**A comparison of mean nearest-neighbour distance and Young's modulus for crystals that contain indium**

Using PBEsol in GPAW, the mean nearest-neighbour distance and Young's modulus were calculated for 13 crystals that contain indium, and these values make up the table below.

<table>
<tr><th>crystal</th><th>mean nearest-neighbour distance (Å)</th><th>Young's modulus (GPa)</th></tr>
<tr><td>ScAl2InO6 (R3)</td><td>1.93</td><td>258</td></tr>
<tr><td>AlIn2AsP2 (P3m1)</td><td>2.47</td><td>88</td></tr>
<tr><td>Al2In2BiP3 (Amm2)</td><td>2.47</td><td>77</td></tr>
<tr><td>AlIn2SbAs2 (P3m1)</td><td>2.58</td><td>67</td></tr>
<tr><td>Al2InSb3 (Imm2)</td><td>2.68</td><td>67</td></tr>
<tr><td>GaInSb2 (P3m1)</td><td>2.69</td><td>61</td></tr>
<tr><td>K2GaInSe4 (I-42m)</td><td>2.70</td><td>37</td></tr>
<tr><td>Li2InCu (F-43m)</td><td>2.71</td><td>72</td></tr>
<tr><td>In4GeBi2Te (I-42m)</td><td>2.73</td><td>44</td></tr>
<tr><td>AlIn3Sb4 (Pmm2)</td><td>2.74</td><td>59</td></tr>
<tr><td>K2InAgCl6 (Fm-3m)</td><td>2.74</td><td>26</td></tr>
<tr><td>InTe (I4/mcm)</td><td>2.99</td><td>42</td></tr>
<tr><td>LaIn (CsCl type)</td><td>3.37</td><td>58</td></tr>
</table>

The Young's modulus and the mean nearest-neighbour distance appear to be inversely linked, since a higher Young's modulus generally comes with a smaller mean nearest-neighbour distance in this set. AlIn3Sb4 does not follow this trend, however: its Young's modulus is higher than that of K2GaInSe4 (59 GPa against 37 GPa), yet its mean nearest-neighbour distance, 2.74 Å, is larger than the 2.70 Å of K2GaInSe4. With a Young's modulus of 59 GPa, AlIn3Sb4 is very close to LaIn at 58 GPa, yet the mean nearest-neighbour distance of AlIn3Sb4 is 2.74 Å compared with 3.37 Å for LaIn. Calculations like these do not establish whether all of the crystals can be made in practice, and some of them exist only on paper.